Calculated density of states near the Fermi level and substitution energy of point defects in crystals that contain vanadium

The table below lists the density of states near the Fermi level and substitution energy of 8 point defects in crystals that contain vanadium, calculated with PBE in CP2K.

```
crystal     crystal structure                      defect  DOS within 0.4 eV of the Fermi level (states/eV per atom)  substitution energy (eV)
TaVC2                    R-3m   W-doped, cell of 28 atoms                                                        0.4                      1.56
V2H                      C2/m  Bi-doped, cell of 36 atoms                                                        0.6                      1.37
V6OsGe                   Pm-3  Sb-doped, cell of 32 atoms                                                        0.9                      1.09
Ti3V2Ge3             P6_3/mcm   W-doped, cell of 32 atoms                                                        0.7                      0.85
V3Co2NiSi3               P3m1  Pd-doped, cell of 36 atoms                                                        0.5                      0.62
VMoN2                   P-3m1   W-doped, cell of 32 atoms                                                        0.5                      0.05
Ti6TaVC4                   Cm  Hf-doped, cell of 24 atoms                                                        0.6                      0.02
TaVC                     P3m1   O-doped, cell of 27 atoms                                                        0.5                     -1.85
```

No crystal in the table exceeds the substitution energy of W-doped TaVC2, which is 1.56 eV, and none falls below that of O-doped TaVC, which is -1.85 eV. The density of states near the Fermi level and the substitution energy do not appear to be related in any systematic way here.

Defect energies are stated for neutral defects, with atoms exchanged with the pure elements.